**Crystals of the WC type: lattice parameter c, degree of spin polarisation near the Fermi level, formation energy and mean nearest-neighbour distance**

The table below lists the lattice parameter c, degree of spin polarisation near the Fermi level, formation energy and mean nearest-neighbour distance of 9 crystals of the WC type, calculated with PBE in VASP 6.6.1.

| crystal | c (Å) | degree of spin polarisation (%) | formation energy (eV/atom) | mean nearest-neighbour distance (Å) |
|---|---|---|---|---|
| NiPd | 4.2255 | 83.59 | 0.09 | 2.6277 |
| ErLu | 5.6593 | 67.31 | 0.03 | 3.4976 |
| FePd | 4.3286 | 71.40 | 0.03 | 2.6752 |
| CoAg | 4.5874 | 70.57 | 0.44 | 2.7139 |
| NiPt | 4.2465 | 75.32 | -0.02 | 2.6413 |
| FeCo | 4.1901 | 68.17 | 0.11 | 2.4996 |
| TbTe | 4.1021 | 66.31 | -1.36 | 3.1764 |
| CoPd | 4.2675 | 74.85 | 0.09 | 2.6386 |
| HfV | 4.4624 | 53.33 | 0.36 | 2.8606 |

As a rule, the higher the degree of spin polarisation near the Fermi level, the smaller the mean nearest-neighbour distance, though not without exceptions. One pair that goes against it is NiPt (degree of spin polarisation near the Fermi level 75.32 %, mean nearest-neighbour distance 2.6413 Å) and FeCo (degree of spin polarisation near the Fermi level 68.17 %, mean nearest-neighbour distance 2.4996 Å). NiPt has the higher degree of spin polarisation near the Fermi level, yet its mean nearest-neighbour distance is larger.

Averaged over the 3 crystals that contain palladium, the degree of spin polarisation near the Fermi level is 76.61 %. The remaining crystals average 66.83 %. For ErLu the degree of spin polarisation near the Fermi level is 67.31 % and the mean nearest-neighbour distance 3.4976 Å. For FeCo these are 68.17 % and 2.4996 Å: nearly the same degree of spin polarisation near the Fermi level, clearly different mean nearest-neighbour distance.